Calculations with PBEsol, run in VASP, gave the surface energy and minimum direct gap of 7 films with (10-10) faces, which are listed in the table.

| crystal | crystal structure | film | surface energy (J/m²) | minimum direct gap (eV) |
|---|---|---|---|---|
| NaLi2H3(10-10) | P-3m1 | 13.1 Å | 0.73 | 2.78 |
| InAs(10-10) | wurtzite | 14.9 Å | 0.47 | 0.41 |
| InN(10-10) | wurtzite | 6.1 Å | 1.27 | 0.62 |
| KTlCl2(10-10) | P-3m1 | 7.5 Å | 0.15 | 3.72 |
| CdSe(10-10) | wurtzite | 14.9 Å | 0.30 | 1.00 |
| HgSe(10-10) | wurtzite | 7.5 Å | 0.16 | 0.54 |
| Cd3Se2S(10-10) | P-3m1 | 6.8 Å | 0.59 | 0.49 |

In this set, the minimum direct gap was largest for KTlCl2(10-10), with 3.72 eV, and smallest for InAs(10-10), with 0.41 eV. Within this set, knowing the surface energy of a crystal said little about its minimum direct gap. Averaged over the 3 crystals that contain selenium, the minimum direct gap was 0.68 eV. For the other crystals, the mean was 1.88 eV.